**Volume per atom and density of states near the Fermi level of crystals that contain hafnium**

We calculated volume per atom and density of states near the Fermi level for 21 crystals that contain hafnium with r2SCAN, using GPAW, and put the results in the table below. The mean atomic mass follows directly from the chemical formula, so no calculation was needed for it.

```
crystal            mean atomic mass (u)  volume per atom (Å³)  DOS within 0.2 eV of the Fermi level (states/eV per atom)
HfTiC2 (P4/mmm)                   62.59                  11.5                                                       0.12
Hf3As4 (C2/m)                    119.31                  22.3                                                       0.17
HfWSi2Ge2 (C2)                    93.96                  15.7                                                       0.19
Hf2InC (P6_3/mmc)                120.95                  17.6                                                       0.24
HfCoSi2Ge2 (R3m)                  73.14                  16.1                                                       0.25
ZrHfN2 (P-6m2)                    74.43                  11.8                                                       0.26
HfAl3 (I4/mmm)                    64.86                  16.9                                                       0.27
HfVWC2 (R3m)                      87.46                  12.1                                                       0.29
HfVMo2N4 (Pmm2)                   59.67                  10.0                                                       0.31
BaHfGe2Cl (Cc)                    99.31                  26.7                                                       0.35
HfTaMoC3 (P3m1)                   81.90                  11.3                                                       0.39
HfNbW2Si4 (Pmm2)                  93.93                  15.9                                                       0.40
HfPt2Sn (Heusler)                171.84                  18.1                                                       0.47
HfTaGe2 (P4/mmm)                 126.17                  18.8                                                       0.48
HfSi2 (P6/mmm)                    78.22                  16.2                                                       0.49
HfAlC2 (R-3m)                     57.37                  11.3                                                       0.51
ScHf5 (P-62m)                    156.23                  22.6                                                       0.63
HfMoN2 (P4/mmm)                   75.61                  10.9                                                       0.64
HfIr (P4/mmm)                    185.36                  17.3                                                       0.70
ZrHfWC (P-6m2)                   116.39                  16.4                                                       0.81
HfPb (CsCl type)                 192.84                  23.2                                                       1.11
```

- The largest volume per atom in the table belongs to BaHfGe2Cl, at 26.7 Å³, and the smallest to HfVMo2N4, at 10.0 Å³.
- In most cases, a crystal with a higher mean atomic mass also has a larger volume per atom.
- HfIr and BaHfGe2Cl don't follow the trend. The mean atomic mass of HfIr is 185.36 u, that of BaHfGe2Cl 99.31 u, yet HfIr has the smaller volume per atom: 17.3 Å³ against 26.7 Å³.
- Likewise, for HfVWC2 and HfAl3 the mean atomic mass is higher for HfVWC2 (87.46 u vs. 64.86 u), while the volume per atom of HfVWC2 is smaller, 12.1 Å³ against 16.9 Å³.
- Averaged over the 3 crystals that contain molybdenum, volume per atom comes to 10.7 Å³. For all the others it's 17.2 Å³.